### A table of crystals of space group P3m1 that contain oxygen with their volume per atom and band gap

Each row is one of 6 crystals of space group P3m1 that contain oxygen. The volume per atom and band gap come from calculations with r2SCAN. The program was VASP.

```
crystal    volume per atom (Å³)  band gap (eV)
Zn2SnO3                    13.7            0.0
AlCdCuO3                   10.6            0.0
GaCdCuO3                   11.1            0.0
InCdCuO3                   12.3            0.0
Si3SnO8                    19.3            3.9
HfSi2GeO8                  20.7            4.8
```

The largest volume per atom belongs to HfSi2GeO8, with 20.7 Å³. The smallest volume per atom belongs to AlCdCuO3, with 10.6 Å³. Here band gap and volume per atom mostly rise together. A larger band gap usually comes with a larger volume per atom.